### The band gaps of crystals of space group P2_1 that contain oxygen

For this exercise, the band gaps of 10 crystals of space group P2_1 that contain oxygen were calculated with PBE, using GPAW, and collected in the table below. The calculations started from structures that had been relaxed with PBEsol. The mean atomic mass in the table was not a result of the calculations but followed directly from the formula.

```
crystal    band gap (eV)  mean atomic mass (u)
SiO2                5.63                 20.03
AlNO4               5.59                 17.50
CaLiSiHO4           5.10                 17.51
Cd3Se3O10           3.23                 45.88
LuNbO4              2.68                 55.31
ZrHfTi2O8           2.67                 41.12
ZrTiO4              2.62                 33.85
BaSrSn2O4           1.68                 65.80
SiGeAs2O            0.69                 53.31
HfVO4               0.00                 48.90
```

- In this set, the band gap ranged from 0.00 eV for HfVO4 to 5.63 eV for SiO2.
- When the crystals were compared by band gap and by mean atomic mass, a larger band gap was mostly matched by a lower mean atomic mass.
- One exception was Cd3Se3O10. Its band gap of 3.23 eV was larger than the 2.62 eV of ZrTiO4, but its mean atomic mass of 45.88 u was higher than the 33.85 u of ZrTiO4.